We calculate the density and lattice parameter a of 12 crystals with the rock-salt structure with BLYP, using VASP 6.6.1, and collect the results in the table below. The mean atomic mass is not a result of the calculations. It follows directly from the formula.

| crystal | density (g/cm³) | a (Å) | mean atomic mass (u) |
|---|---|---|---|
| PtRh | 13.50 | 5.27 | 149 |
| NaI | 3.37 | 6.66 | 75 |
| AlCl | 1.64 | 6.32 | 31 |
| KI | 2.79 | 7.34 | 83 |
| CdO | 7.49 | 4.85 | 64 |
| LiCl | 1.97 | 5.23 | 21 |
| LaTe | 6.07 | 6.63 | 133 |
| InAs | 6.09 | 5.91 | 95 |
| WC | 14.84 | 4.44 | 98 |
| TaN | 14.43 | 4.47 | 97 |
| KBr | 2.49 | 6.83 | 60 |
| TiTe | 6.01 | 5.79 | 88 |

The lattice parameter a is largest for KI, at 7.34 Å, and smallest for WC, at 4.44 Å. As the density rises, the lattice parameter a tends to fall. LaTe and LiCl go against the tendency. The density of LaTe is higher (6.07 g/cm³, compared with 1.97 g/cm³), and still its lattice parameter a is larger: 6.63 Å compared with 5.23 Å. Another exception appears for KI and AlCl. The density of KI is higher than that of AlCl, at 2.79 g/cm³ versus 1.64 g/cm³, but KI has a larger lattice parameter a: 7.34 Å compared with 6.32 Å.

Compared with measurements, BLYP typically gives slightly larger volumes and therefore slightly lower densities.